## Crystals that contain lead, calculated band gap and effective hole mass

Calculated band gap and effective hole mass for 7 crystals that contain lead. Method r2SCAN, program VASP. Before the runs, all structures had been relaxed with PBEsol. Mean atomic mass: taken from the formula, not computed.

| crystal | structure | band gap (eV) | hole mass (mₑ) | mean atomic mass (u) |
|---|---|---|---|---|
| ZrSnPb2O6 | I4/m | 2.749 | 0.861 | 72.0 |
| PbSbAsO6 | P-31c | 2.465 | 0.649 | 55.5 |
| ZrTiPb2O6 | I4/m | 2.459 | 0.667 | 64.9 |
| Li4Ti2SiPbO10 | P-4m2 | 2.311 | 1.649 | 28.8 |
| ZrTi2Pb3O9 | P4/mmm | 1.978 | 0.453 | 63.5 |
| RbPbI2Br | P4/mmm | 1.588 | 0.140 | 125.3 |
| CdPbSe2 | Pmn2_1 | 0.970 | 0.359 | 119.4 |

Of all entries, ZrSnPb2O6 has the largest band gap and CdPbSe2 the smallest (2.749 eV and 0.970 eV). Crystals with a larger band gap mostly have a larger effective hole mass as well. PbSbAsO6 vs Li4Ti2SiPbO10: the band gap of PbSbAsO6 is larger (2.465 eV vs 2.311 eV), its effective hole mass smaller (0.649 mₑ vs 1.649 mₑ). Contrary to the trend. Mean band gap: 2.395 eV for the 3 crystals that contain zirconium, 1.833 eV for the others.